**Computed minimum direct gap, effective electron mass and effective hole mass of selected crystals that contain aluminium**

Calculations were carried out with GPAW at the PBEsol level for 9 crystals that contain aluminium. The minimum direct gap, effective electron mass and effective hole mass obtained are listed below.

| crystal | minimum direct gap (eV) | electron mass (mₑ) | hole mass (mₑ) |
|---|---|---|---|
| AlGa3Ag4Te8 (C2) | 0.4 | 0.052 | 0.119 |
| AlInTeC (R3m) | 0.5 | 0.088 | 0.181 |
| AlIn2AsP2 (I-4m2) | 0.9 | 0.080 | 0.160 |
| Al3In3As4P2 (Cm) | 0.9 | 0.072 | 0.162 |
| RbKAl2H8 (Cmmm) | 2.3 | 0.394 | 0.795 |
| Zn2Al3InO8 (R-3m) | 2.9 | 0.299 | 1.753 |
| ScAl2BiO6 (R3) | 3.0 | 0.609 | 1.492 |
| LuYAl2O6 (P-3m1) | 3.8 | 0.381 | 1.223 |
| YAlO3 (Imma) | 4.4 | 0.802 | 0.971 |

A tendency is observed for the effective electron mass to be larger where the minimum direct gap is larger. Not every pair fits. For Al3In3As4P2 the minimum direct gap is 0.9 eV and the effective electron mass is 0.072 mₑ. For AlInTeC they are 0.5 eV and 0.088 mₑ. The effective electron mass of Al3In3As4P2 is smaller, although its minimum direct gap is larger. A mean effective electron mass of 0.523 mₑ is obtained for the 4 crystals that contain oxygen, compared with 0.137 mₑ for the rest. The effective electron mass ranges from 0.052 mₑ for AlGa3Ag4Te8 to 0.802 mₑ for YAlO3.